## Computed density and volume per atom of selected crystals that contain zinc

For 13 crystals that contain zinc, the density and volume per atom given here were calculated with PET-MAD-S 1.6, using UPET.

```
crystal     structure  density (g/cm³)  volume per atom (Å³)
ZnIn2Te4          I-4            5.591                34.170
ZnTe         P6_3/mmc            5.440                29.453
ZnAlSbSe          R3m            4.626                26.299
ZnSiSbAs          R3m            4.879                24.687
Zn5Hg3SeS7       P3m1            5.742                22.268
Zn2SeS          F-43m            4.750                21.132
MgZn2As2P4      P-42m            3.840                20.602
ZnIn        CsCl type            7.404                20.207
ZnInPt           Imma           12.200                17.026
ZrZn3          I4/mmm            7.291                16.361
Zn3SbN          Pm-3m            7.218                15.271
ZnCu             R-3m            8.622                12.415
ZnWO4            P2/c            7.931                10.930
```

In general, a higher density goes together with a smaller volume per atom in this set, although the relation is not strict. One departure from this pattern concerns ZnIn2Te4 and MgZn2As2P4. The density of ZnIn2Te4 is higher (5.591 g/cm³ against 3.840 g/cm³), while its volume per atom is larger (34.170 Å³ against 20.602 Å³). Although ZnIn2Te4 has the larger volume per atom, it is the denser of the two, because its atoms are heavier on average: 115.1 u against 47.6 u for MgZn2As2P4. At the upper end of the volume per atom values stands ZnIn2Te4, with 34.170 Å³. At the lower end stands ZnWO4, with 10.930 Å³.